The table below covers 11 crystals of two elements. Its columns give the band gaps. None of these values was measured. They come from HSE06 calculations in VASP 6.6.1. We did not relax the structures with the same method. That step was done with PBEsol. No calculation is behind the mean atomic mass. You can read it off the formula.

| crystal | mean atomic mass (u) | band gap (eV) |
|---|---|---|
| SiO2 (I4_1/amd) | 20.0 | 8.152 |
| ScF3 (P-3m1) | 25.5 | 8.206 |
| TiO2 (C2/m) | 26.6 | 4.382 |
| TiO2 (Pbca) | 26.6 | 3.832 |
| MgS (NiAs type) | 28.2 | 4.460 |
| CoH (rock salt) | 30.0 | 0.000 |
| YbH2 (Pnma) | 58.4 | 3.766 |
| NaSb (NiAs type) | 72.4 | 0.000 |
| Al2Te3 (I4_1md) | 87.4 | 2.309 |
| Bi2O3 (R-3c) | 93.2 | 3.076 |
| WSe3 (ReO3 type) | 105.2 | 0.000 |

The band gap and the mean atomic mass mostly move in opposite directions here. Where the band gap is larger, the mean atomic mass is usually lower. The tendency does not always hold. For Bi2O3 the band gap is 3.076 eV, for CoH it is 0.000 eV. The mean atomic mass of Bi2O3 is 93.2 u, which is higher than the 30.0 u of CoH.